**Crystals that contain cadmium: band gaps**

The rows hold 10 crystals that contain cadmium. Their band gaps are calculated values, obtained with PBE in GPAW. PBEsol was used for the relaxation that preceded these calculations. Unlike the other values, mean atomic mass is taken directly from the formula.

```
crystal       structure  mean atomic mass (u)  band gap (eV)
CdHg4S5            P3m1                107.51          0.000
Mg2Zn3CdSe6        P3m1                 69.25          1.159
CdCo3O4           Pm-3m                 44.15          0.000
Cd2HgSeS2          Imm2                 94.75          0.351
CdCoO3           P4/mmm                 43.87          0.000
Zn2Cd3TeSeS3         P1                 77.07          0.891
In2Cd3GeO8           Cm                 54.82          0.377
Li2CdSiO4          Pmm2                 27.30          1.641
CdPbTe2O6            Pm                 67.08          1.697
Cd2TeSe            P3m1                107.85          0.262
```

In this table the mean atomic mass neither rises nor falls with the band gap in any clear way.

Whether each of these crystals can be made is not shown by such calculations. Some are purely hypothetical.